Results: formation energy and mean nearest-neighbour distance of crystals of three elements

Calculated values of formation energy and mean nearest-neighbour distance are given for 9 crystals of three elements. All calculations were carried out in SevenNet at the SevenNet-l3i5+D3(BJ) level.

```
crystal	structure	formation energy (eV/atom)	mean nearest-neighbour distance (Å)
MgSnO2	P2_1/m	-1.85	2.05
AlNO4	I-4	-1.07	1.45
YAlO3	Imma	-3.40	1.96
HfSiO4	F-43m	-3.03	1.68
ZrHfO4	P2_1	-3.52	2.09
ZnCO3	R-3c	-1.45	1.46
CdGeCl6	R3	-1.02	2.36
AlB3As4	P-6m2	0.63	2.11
Si3SnO8	C2/m	-2.39	1.81
```

The formation energies range from −3.52 eV/atom for ZrHfO4 to 0.63 eV/atom for AlB3As4. Within this set, the formation energy cannot be inferred from the mean nearest-neighbour distance in any clear way. The mean nearest-neighbour distance hardly distinguishes ZrHfO4 from AlB3As4, at 2.09 Å and 2.11 Å, whereas their formation energies differ markedly, −3.52 eV/atom against 0.63 eV/atom.